This section treats 9 sheets that contain sulfur. The table gives their effective hole mass, ionisation energy, electron affinity and energy above the bulk, each computed with PBE+D3(BJ) in GPAW.

<table>
<tr><th>crystal</th><th>form</th><th>hole mass (mₑ)</th><th>ionisation energy (eV)</th><th>electron affinity (eV)</th><th>energy above the bulk (J/m²)</th></tr>
<tr><td>Mo2SeS3</td><td>single layer</td><td>0.62</td><td>5.725</td><td>4.0</td><td>0.54</td></tr>
<tr><td>MnS2</td><td>2 layers</td><td>6.77</td><td>5.622</td><td>5.1</td><td>0.46</td></tr>
<tr><td>Hf3Se2S4</td><td>2 layers</td><td>0.22</td><td>5.825</td><td>5.1</td><td>0.41</td></tr>
<tr><td>Zr2Se3S</td><td>single layer</td><td>0.18</td><td>5.605</td><td>5.3</td><td>0.43</td></tr>
<tr><td>ZrHfS4</td><td>2 layers</td><td>0.26</td><td>6.348</td><td>5.3</td><td>0.42</td></tr>
<tr><td>WMoS4</td><td>2 layers</td><td>0.95</td><td>5.367</td><td>4.1</td><td>0.56</td></tr>
<tr><td>Al2Cu2Bi2S3Cl8</td><td>2 layers</td><td>0.31</td><td>6.206</td><td>4.9</td><td>0.24</td></tr>
<tr><td>In8Se5S3</td><td>single layer</td><td>5.48</td><td>6.103</td><td>4.4</td><td>0.30</td></tr>
<tr><td>MoS2</td><td>5 layers</td><td>0.67</td><td>5.249</td><td>4.4</td><td>0.55</td></tr>
</table>

The table shows a general tendency for the ionisation energy to drop as the energy above the bulk grows. Compare Mo2SeS3 with Zr2Se3S. The energy above the bulk of Mo2SeS3 is higher (0.54 J/m² against 0.43 J/m²), while its ionisation energy is higher (5.725 eV against 5.605 eV). The 3 crystals that contain molybdenum have a mean energy above the bulk of 0.55 J/m², the others one of 0.38 J/m². For the energy above the bulk, WMoS4 marks the upper end of the table at 0.56 J/m², and Al2Cu2Bi2S3Cl8 marks the lower end at 0.24 J/m².